## Crystals of space group I-42d: calculated formation energy and mean nearest-neighbour distance

I calculated the formation energy and mean nearest-neighbour distance of 15 crystals of space group I-42d with optB88-vdW in CP2K 2026.2 and list the results in the table below. I list the mean atomic mass for reference. It follows from the chemical formula rather than from the calculations.

```
crystal	formation energy (eV/atom)	mean atomic mass (u)	mean nearest-neighbour distance (Å)
CdSnSb2	-0.021	118.7	2.877
InAuTe2	-0.232	141.7	2.810
AlGaBi2	-0.015	128.7	2.794
CdPbAs2	0.003	117.4	2.718
AlAgTe2	-0.374	97.5	2.703
CdGeAs2	-0.090	83.7	2.549
MgCdS2	-1.186	50.2	2.500
GaAlAs2	-0.485	61.6	2.486
CdSiAs2	-0.099	72.6	2.476
AgGaS2	-0.645	60.4	2.385
GaAuS2	-0.469	82.7	2.383
LiGaS2	-1.207	35.2	2.342
GaCuS2	-0.722	49.3	2.325
SiS2	-0.788	30.7	2.154
AgAsN2	0.551	52.7	1.981
```

Of all entries, AgAsN2 has the highest formation energy (0.551 eV/atom) and LiGaS2 the lowest (−1.207 eV/atom). Crystals with a higher mean atomic mass tend to have a higher formation energy as well. An exception: InAuTe2 has a higher mean atomic mass than AgAsN2 (141.7 u against 52.7 u), yet its formation energy of −0.232 eV/atom is lower than the 0.551 eV/atom of AgAsN2. Averaged over the 6 crystals that contain sulfur, the formation energy is −0.836 eV/atom. The remaining crystals average −0.085 eV/atom.